## A computational survey of minimum optical phonon frequency, c-axis lattice thermal conductivity at 300 K, band gap and density in crystals that contain antimony

Calculated values of the minimum optical phonon frequency, c-axis lattice thermal conductivity at 300 K, band gap and density are presented for 10 crystals that contain antimony. The calculations were carried out with the unnamed code at the r2SCAN level.

```
crystal	min. optical phonon at Γ (cm⁻¹)	c-axis lattice thermal conductivity at 300 K (W/(m K))	band gap (eV)	density (g/cm³)
Ga7Sb3As4 (R3m)	31	15	0.0	5.4
Ga4Sb3As (P3m1)	40	17	0.0	5.5
In2SbAs (I-42d)	46	13	0.0	5.6
Ga6Sb2AsP3 (P3m1)	36	12	0.0	4.9
Ga3B2Sb5 (R3m)	38	14	0.0	5.7
ZnSnSb2 (P-4m2)	48	14	0.0	5.6
Al2In3Sb5 (I-4m2)	37	8	0.7	5.1
Al6SbAs4P (P3m1)	42	20	0.9	3.6
Al7Sb3As4 (R3m)	35	22	1.0	4.0
Al4SbAsP2 (I-42m)	114	33	1.3	3.3
```

The data provide no clear evidence of a correlation between the c-axis lattice thermal conductivity at 300 K and the minimum optical phonon frequency. Among the 3 crystals that contain phosphorus, the mean minimum optical phonon frequency is 64 cm⁻¹. The remaining crystals have a mean of 39 cm⁻¹. Values of the minimum optical phonon frequency range from 31 cm⁻¹ for Ga7Sb3As4 to 114 cm⁻¹ for Al4SbAsP2.